This table lists 9 lithium-doped crystals with their maximum gap near the Fermi level, distance to the site's neighbours and change in volume per atom. All values were calculated with r2SCAN+rVV10 in the unnamed code.

```
crystal      crystal structure                      defect  max. gap near the Fermi level (eV)  mean distance to neighbours (Å)  change in volume (%)
ZnAlGaO4                  Imma  Li-doped, cell of 28 atoms                                 4.2                            1.958                -0.604
GeO2                      Pbcn  Li-doped, cell of 24 atoms                                 2.4                            1.987                 1.865
La2MgMnO6                  R-3  Li-doped, cell of 40 atoms                                 2.7                            2.022                -0.795
AlN                zinc blende  Li-doped, cell of 54 atoms                                 3.1                            2.049                 0.626
GaN                zinc blende  Li-doped, cell of 32 atoms                                 2.0                            2.051                 0.345
SnSb2Te2Se2                R3m  Li-doped, cell of 28 atoms                                 0.2                            2.557                -2.095
SnS2                     Fd-3m  Li-doped, cell of 24 atoms                                 1.2                            2.617                -1.354
InSe                       R3m  Li-doped, cell of 28 atoms                                 0.9                            2.716                -2.419
Sb2Te3                    R-3m  Li-doped, cell of 35 atoms                                 0.5                            3.024                -1.874
```

Sorting by maximum gap near the Fermi level brings out a trend: the distance to the site's neighbours is mostly smaller where the maximum gap near the Fermi level is larger, even if not in every case. One exception is Li-doped AlN: its maximum gap near the Fermi level is larger than that of Li-doped GeO2 (3.1 eV against 2.4 eV), yet its distance to the site's neighbours is larger, at 2.049 Å against 1.987 Å. Li-doped InSe and Li-doped SnSb2Te2Se2 form a further exception. The maximum gap near the Fermi level of Li-doped InSe, 0.9 eV, is larger than the 0.2 eV of Li-doped SnSb2Te2Se2, whereas the distance to the site's neighbours of Li-doped InSe, 2.716 Å, is larger than the 2.557 Å of Li-doped SnSb2Te2Se2. The largest maximum gap near the Fermi level in the table belongs to Li-doped ZnAlGaO4, at 4.2 eV, and the smallest to Li-doped SnSb2Te2Se2, at 0.2 eV.